Density of states near the Fermi level, lattice parameter a and density in a set of crystals of space group R-3m that contain molybdenum

Here we look at 9 crystals of space group R-3m that contain molybdenum. Their density of states near the Fermi level, lattice parameter a and density were calculated with optB88-vdW, using CP2K, and are given in the table.

```
crystal  DOS within 0.2 eV of the Fermi level (states/eV per atom)  a (Å)  density (g/cm³)
Ta3Mo2                                                       0.714  4.547             14.3
W3Mo4                                                        0.798  3.012             13.6
WMoC2                                                        0.587  3.097             12.0
ZrMoN2                                                       0.556  3.203              8.0
ZrMoC2                                                       0.331  3.195              7.6
TiMo                                                         1.231  3.052              7.4
VMoC2                                                        0.589  3.017              7.3
Ti3Mo2                                                       1.327  4.494              6.9
TiMoC2                                                       0.342  3.059              6.8
```

We looked for a link between the density and the lattice parameter a, but in this table there is no clear one. The density is almost the same for Ti3Mo2 (6.9 g/cm³) and TiMoC2 (6.8 g/cm³), while the lattice parameter a differs clearly: 4.494 Å against 3.059 Å.